# Crystals of space group R-3m that contain sulfur: calculated formation energy, mean nearest-neighbour distance and density

The formation energy, mean nearest-neighbour distance and density in this table belong to 9 crystals of space group R-3m that contain sulfur and result from calculations with PET-MAD-S 1.6+D3(BJ) in UPET 0.3.1. The column with the mean atomic mass follows from the formula and does not depend on the calculations.

```
crystal  mean atomic mass (u)  formation energy (eV/atom)  mean nearest-neighbour distance (Å)  density (g/cm³)
KYS2                    48.03                      -2.314                                2.858              3.1
KScS2                   37.04                      -2.159                                2.729              2.7
NaScS2                  33.02                      -2.135                                2.647              2.8
ScInS2                  55.97                      -1.593                                2.726              4.1
KBiS2                   78.05                      -1.038                                2.927              4.8
KSbS2                   56.24                      -0.886                                2.876              3.6
GaS                     50.89                      -0.846                                2.328              4.0
PdPt3S8                 79.01                      -0.489                                2.384              6.9
Sb2S3                   67.94                      -0.323                                2.703              4.7
```

Sort the table by density, and the mean atomic mass mostly increases along with it. NaScS2 does not fit this tendency: its density is higher than that of KScS2 (2.8 g/cm³ against 2.7 g/cm³), yet its mean atomic mass is lower, 33.02 u against 37.04 u. To get the density, divide the mean atomic mass (in u) by the volume per atom (in Å³) and multiply the result by 1.6605. This gives g/cm³. Of all entries, PdPt3S8 shows the highest density (6.9 g/cm³) and KScS2 the lowest (2.7 g/cm³).